**How crystals of space group P-6m2 that contain nitrogen compare in net spin moments per atom**

For 7 crystals of space group P-6m2 that contain nitrogen, we calculate the net spin moments per atom with r2SCAN, running the calculations in VASP, and collect the results in the table below. We take the structures as relaxed with PBEsol and do not relax them again. The mean atomic mass does not come from the calculations. It follows directly from the chemical formula.

```json
[
  {"crystal": "Ti4CrAlN2", "net moment per atom (μB)": 0.4, "mean atomic mass (u)": 37.31},
  {"crystal": "NbCrN2", "net moment per atom (μB)": 0.4, "mean atomic mass (u)": 43.23},
  {"crystal": "FeCN2", "net moment per atom (μB)": 0.0, "mean atomic mass (u)": 23.97},
  {"crystal": "HfTiN2", "net moment per atom (μB)": 0.2, "mean atomic mass (u)": 63.59},
  {"crystal": "Mn2AsN", "net moment per atom (μB)": 1.0, "mean atomic mass (u)": 49.70},
  {"crystal": "GdYN2", "net moment per atom (μB)": 1.8, "mean atomic mass (u)": 68.54},
  {"crystal": "MnCN2", "net moment per atom (μB)": 0.0, "mean atomic mass (u)": 23.74}
]
```

Where the net spin moment per atom is larger, the mean atomic mass tends to be higher too. Compare Ti4CrAlN2 with HfTiN2. The net spin moment per atom is larger for Ti4CrAlN2, 0.4 μB against 0.2 μB, and still the mean atomic mass of Ti4CrAlN2 is lower: 37.31 u against 63.59 u.